Density and volume per atom of crystals of two elements

Listed here are 8 crystals of two elements with their density and volume per atom, as calculated with rSCAN in VASP. Unlike the other columns, the mean atomic mass comes from the formula and not from any calculation.

| crystal | density (g/cm³) | volume per atom (Å³) | mean atomic mass (u) |
|---|---|---|---|
| ScN (zinc blende) | 3.384 | 14.47 | 29 |
| InN (wurtzite) | 6.864 | 15.58 | 64 |
| RuSi (CsCl type) | 8.608 | 12.46 | 65 |
| VMo (CsCl type) | 8.547 | 14.27 | 73 |
| ScRh (CsCl type) | 7.401 | 16.59 | 74 |
| LuN (rock salt) | 11.937 | 13.14 | 94 |
| AlIr (CsCl type) | 13.568 | 13.41 | 110 |
| Ru3W (P6_3/mmc) | 14.448 | 13.99 | 122 |

- No crystal here exceeds the volume per atom of ScRh, which is 16.59 Å³, and none falls below that of RuSi, which is 12.46 Å³.
- On the whole, the density is lower where the volume per atom is larger.
- Compare Ru3W and RuSi. Although the volume per atom of Ru3W (13.99 Å³) is larger than that of RuSi (12.46 Å³), the density of Ru3W (14.448 g/cm³) is higher than that of RuSi (8.608 g/cm³).
- I attribute the higher density of Ru3W entirely to atomic mass. Its atoms average 122 u, while those of RuSi average 65 u, so Ru3W is denser even with more volume per atom.
- I also find the tendency broken by ScRh and ScN. The volume per atom of ScRh is larger, 16.59 Å³ compared with 14.47 Å³ for ScN, but its density is higher, at 7.401 g/cm³ against 3.384 g/cm³.
- ScRh has more volume per atom than ScN and is still denser. The reason is the mean atomic mass, 74 u for ScRh against 29 u for ScN.